We calculated the Poisson's ratio, longitudinal speed of sound and basal-plane product of resistivity and mean free path of 8 crystals that contain aluminium with PBEsol, using Quantum ESPRESSO. The table shows the results.

```
crystal           Poisson's ratio  longitudinal speed of sound (km/s)  basal-plane product of resistivity and mean free path (×10⁻¹⁶ Ω m²)
TiAl (NiAs type)            0.324                               6.678                                                                6.968
TiAl2Pt (P4/mmm)            0.316                               5.356                                                               23.095
AlCu (NiAs type)            0.311                               5.868                                                               12.301
NbAlCo2 (P4/mmm)            0.295                               6.600                                                                8.022
AlRu (CsCl type)            0.277                               6.827                                                                5.648
SrAl2Si2 (P-3m1)            0.242                               6.197                                                               47.938
TaAl3 (I4/mmm)              0.187                               6.399                                                               54.968
NbAl3 (I4/mmm)              0.175                               7.813                                                               77.745
```

As a tendency, the Poisson's ratio decreases as the basal-plane product of resistivity and mean free path increases, so crystals with a larger basal-plane product of resistivity and mean free path mostly show a lower Poisson's ratio. The tendency does not hold for TiAl2Pt and AlRu. Although the basal-plane product of resistivity and mean free path of TiAl2Pt is larger (23.095 ×10⁻¹⁶ Ω m² against 5.648 ×10⁻¹⁶ Ω m²), its Poisson's ratio is higher (0.316 against 0.277). The basal-plane product of resistivity and mean free path of NbAl3, 77.745 ×10⁻¹⁶ Ω m², is the largest value in the table, and that of AlRu, 5.648 ×10⁻¹⁶ Ω m², is the smallest.